## Volume per atom, maximum zone-centre phonon frequency without LO shift, minimum optical phonon frequency and lattice parameter c for crystals with the wurtzite structure

The table below gives the volume per atom, maximum zone-centre phonon frequency without LO shift, minimum optical phonon frequency and lattice parameter c of 8 crystals with the wurtzite structure, which I calculated with LAK in VASP 6.6.1.

| crystal | volume per atom (Å³) | max. phonon at Γ, no LO shift (cm⁻¹) | min. optical phonon at Γ (cm⁻¹) | c (Å) |
|---|---|---|---|---|
| BN | 5.975 | 1150 | 492.7 | 4.225 |
| GaN | 11.784 | 691 | 154.2 | 5.237 |
| BP | 11.810 | 824 | 232.5 | 5.313 |
| BAs | 14.074 | 708 | 147.4 | 5.626 |
| AlP | 20.772 | 447 | 130.3 | 6.376 |
| AlAs | 23.556 | 369 | 84.5 | 6.656 |
| GaAs | 23.936 | 282 | 113.1 | 6.702 |
| InAs | 30.022 | 200 | 13.6 | 7.202 |

Every crystal holds the same rank in lattice parameter c as in volume per atom. I find a mean volume per atom of 10.620 Å³ for the 3 crystals that contain boron and of 22.014 Å³ for the remainder.